Calculated maximum gap near the Fermi level, substitution energy and change in volume per atom of point defects in crystals that contain zirconium

Here we list 9 point defects in crystals that contain zirconium together with their maximum gap near the Fermi level, substitution energy and change in volume per atom. The values are results of PBEsol calculations that we run in the unnamed code.

| crystal | crystal structure | defect | max. gap near the Fermi level (eV) | substitution energy (eV) | change in volume (%) |
|---|---|---|---|---|---|
| Zr2HfTiO8 | P2 | S-doped, cell of 48 atoms | 2.429 | 4.285 | 0.83 |
| ZrO2 | rutile | Hf-doped, cell of 24 atoms | 3.624 | -0.175 | -0.23 |
| Zr2HfGeO8 | Pm | Nb-doped, cell of 24 atoms | 3.605 | 3.143 | -1.20 |
| ZrSiC2 | P6_3mc | Ta-doped, cell of 32 atoms | 0.420 | 0.436 | -1.01 |
| ZrHfO4 | Pmmn | Y-doped, cell of 48 atoms | 4.197 | 2.388 | 0.89 |
| LiZrAlPd | F-43m | Mg-doped, cell of 32 atoms | 0.503 | 0.925 | 1.31 |
| ZrTiO4 | Pmma | Nb-doped, cell of 48 atoms | 2.225 | 1.215 | 0.83 |
| Ba2ZrSnO6 | P4/mmm | N-doped, cell of 40 atoms | 2.385 | 5.288 | 0.56 |
| ZrHfTi2S8 | Pm | Bi-doped, cell of 24 atoms | 0.653 | 3.929 | 4.69 |

Sorting by change in volume per atom does not bring the maximum gap near the Fermi level values into any clear order. The defect energies assume neutral defects and atoms exchanged with the pure elements.